# Calculated density, mean nearest-neighbour distance, density of states near the Fermi level and formation energy of crystals that contain silicon

The table lists 10 crystals that contain silicon with their density, mean nearest-neighbour distance, density of states near the Fermi level and formation energy. We calculate all values with PBEsol in VASP.

| crystal | structure | density (g/cm³) | mean nearest-neighbour distance (Å) | DOS within 0.2 eV of the Fermi level (states/eV per atom) | formation energy (eV/atom) |
|---|---|---|---|---|---|
| HfRhSi | P-62m | 11.16 | 2.553 | 0.602 | -1.10 |
| ZrW3Si2Ge2 | Pmm2 | 11.12 | 2.583 | 0.458 | -0.09 |
| Pd2Ir2Si3Ge | Pm | 10.62 | 2.421 | 0.234 | -0.64 |
| Zr2Hf3Si4N | R3m | 8.17 | 2.547 | 0.442 | -0.78 |
| Cd3Ni4Si3 | Pm | 7.52 | 2.395 | 0.283 | -0.28 |
| CoPdSi2 | Pmc2_1 | 7.15 | 2.301 | 0.282 | -0.65 |
| HfSiSe4 | P-4m2 | 6.55 | 2.527 | 0.165 | -0.51 |
| SiGe2C2 | R3m | 5.02 | 2.032 | 0.252 | 0.69 |
| NiSi | zinc blende | 4.38 | 2.202 | 0.473 | 0.25 |
| NbCrSi3C5 | P3m1 | 4.34 | 1.906 | 0.339 | 0.05 |

The table shows a trend. The formation energy is usually lower in crystals whose density is higher. An exception is ZrW3Si2Ge2 against CoPdSi2. Its density is higher (11.12 g/cm³ against 7.15 g/cm³), yet its formation energy is higher (-0.09 eV/atom against -0.65 eV/atom). Another exception comes from SiGe2C2 and NbCrSi3C5. The density of SiGe2C2 is 5.02 g/cm³, and that of NbCrSi3C5 is 4.34 g/cm³. So SiGe2C2 has the higher density. Still, its formation energy of 0.69 eV/atom is higher than the 0.05 eV/atom of NbCrSi3C5.